**A table of band gap and lattice parameter a for crystals of space group P3m1**

The values in the table below are the band gap and lattice parameter a of 11 crystals of space group P3m1, calculated with HSE06 using the unnamed plane-wave code.

| crystal | band gap (eV) | a (Å) |
|---|---|---|
| GaAlP2 | 2.30 | 3.86 |
| Mg2ZnCdO4 | 2.28 | 3.34 |
| Zn3HgS4 | 1.88 | 3.91 |
| GaAlAs2 | 1.62 | 4.01 |
| AlInAsP | 1.60 | 4.07 |
| AlInAs2 | 1.14 | 4.16 |
| GaAlSb2 | 0.89 | 4.34 |
| AlBAs2 | 0.72 | 3.66 |
| TaMo3CN3 | 0.00 | 3.07 |
| Si5Ge6Pb | 0.00 | 3.98 |
| TaNb3CN3 | 0.00 | 3.19 |

Sorting the table by band gap does not bring the lattice parameter a into any recognisable order. With each step down the group for the one element that changes, the lattice parameter a increases, as the series GaAlP2 3.86 Å, GaAlAs2 4.01 Å, GaAlSb2 4.34 Å shows. These calculations do not settle whether each of these crystals can be made, and some of them exist only on paper.